The calculations cover 8 films with (100) faces. They were run with PBEsol in VASP 6.6.1. The table collects the resulting electron affinity, ionisation energy, surface energy and minimum direct gap.

```
crystal         crystal structure    film  electron affinity (eV)  ionisation energy (eV)  surface energy (J/m²)  minimum direct gap (eV)
Sc3InN4(100)               I4/mmm   6.8 Å                   2.748                    4.01                   1.17                     1.26
La2AlGaO6(100)               I4/m   8.1 Å                   2.967                    6.17                   1.20                     3.31
Sr2ScVO6(100)                I4/m   5.5 Å                   3.605                    5.66                   0.86                     2.07
HfTiO4(100)                  C2/m  18.1 Å                   3.761                    7.15                   1.00                     3.43
YTaO4(100)                   P2_1   5.1 Å                   3.805                    6.77                   1.17                     3.08
GaIn4As5(100)                 I-4  14.2 Å                   3.991                    4.69                   0.78                     0.74
Sb2PClO(100)               P4/nmm   7.8 Å                   4.274                    4.77                   0.27                     0.63
Ta2ZnO6(100)             P4_2/mnm   7.1 Å                   4.379                    7.46                   1.03                     3.16
```

Of all crystals in the table, HfTiO4(100) has the largest minimum direct gap, at 3.43 eV. The smallest minimum direct gap belongs to Sb2PClO(100), at 0.63 eV. The ionisation energy and the minimum direct gap tend to go together. A higher ionisation energy mostly comes with a larger minimum direct gap. One exception is Sb2PClO(100) against Sc3InN4(100). Sb2PClO(100) has the higher ionisation energy (4.77 eV against 4.01 eV). Yet its minimum direct gap is smaller: 0.63 eV against 1.26 eV.